Crystals of space group Pmmm, formation energy, volume per atom, Fermi velocity and density

Calculated values of the formation energy, volume per atom, Fermi velocity and density follow for 6 crystals of space group Pmmm. The method is LDA, and the program is Quantum ESPRESSO.

| crystal | formation energy (eV/atom) | volume per atom (Å³) | mean Fermi velocity (×10⁵ m/s) | density (g/cm³) |
|---|---|---|---|---|
| ZrHfSi2 | -0.5871 | 16.80 | 4.4 | 8.05 |
| TiVSi2 | -0.4919 | 12.98 | 3.9 | 4.96 |
| ZrVSi2 | -0.3969 | 14.68 | 3.7 | 5.61 |
| HfVSi2 | -0.3848 | 14.30 | 3.9 | 8.29 |
| TiTaGe2 | -0.2745 | 15.42 | 4.0 | 10.07 |
| ZrWSi2 | -0.2101 | 15.43 | 5.4 | 8.91 |

The highest density belongs to TiTaGe2 (10.07 g/cm³), the lowest density to TiVSi2 (4.96 g/cm³). The formation energy and the density tend to rise together. Compare TiVSi2 with ZrHfSi2: the formation energy is -0.4919 eV/atom and -0.5871 eV/atom, so TiVSi2 has the higher formation energy. The density of TiVSi2 (4.96 g/cm³) is nevertheless lower than that of ZrHfSi2 (8.05 g/cm³). Averaged over the 3 crystals that contain vanadium, the density is 6.29 g/cm³. Averaged over the others, it is 9.01 g/cm³.